### Calculated values of formation energy, mean nearest-neighbour distance, density and band gap for crystals of space group Cmmm that contain hydrogen

The following table reports calculated formation energy, mean nearest-neighbour distance, density and band gap for 8 crystals of space group Cmmm that contain hydrogen, obtained with PBE in GPAW.

| crystal | formation energy (eV/atom) | mean nearest-neighbour distance (Å) | density (g/cm³) | band gap (eV) |
|---|---|---|---|---|
| ZnCdH4 | 0.269 | 1.868 | 4.9 | 0.4 |
| TiFeH2 | -0.270 | 1.853 | 5.8 | 0.0 |
| ZnCuH4 | 0.314 | 1.726 | 4.1 | 0.0 |
| Cs4HCl2F | -1.640 | 3.139 | 3.7 | 3.5 |
| ZrFeH2 | -0.255 | 1.922 | 6.8 | 0.0 |
| CaZnH4 | -0.103 | 1.877 | 2.7 | 0.0 |
| Cs4HI2F | -1.470 | 3.236 | 3.8 | 2.9 |
| Cs4HBr2F | -1.575 | 3.173 | 3.9 | 3.2 |

The band gap declines steadily along Cs4HCl2F 3.5 eV, Cs4HBr2F 3.2 eV, Cs4HI2F 2.9 eV, a series in which one element descends through its group while the rest of the composition is unchanged. For the majority of entries, a crystal whose band gap is larger than that of another has a lower formation energy. Comparing ZnCdH4 and TiFeH2 shows a deviation from this behaviour, since ZnCdH4 combines a larger band gap (0.4 eV against 0.0 eV) with a formation energy that is higher (0.269 eV/atom against -0.270 eV/atom). The mean band gap is 3.2 eV among the 3 crystals that contain fluorine and 0.1 eV among the remaining ones.

Volumes calculated with PBE usually exceed measured values by a small margin, and the densities are correspondingly slightly too low.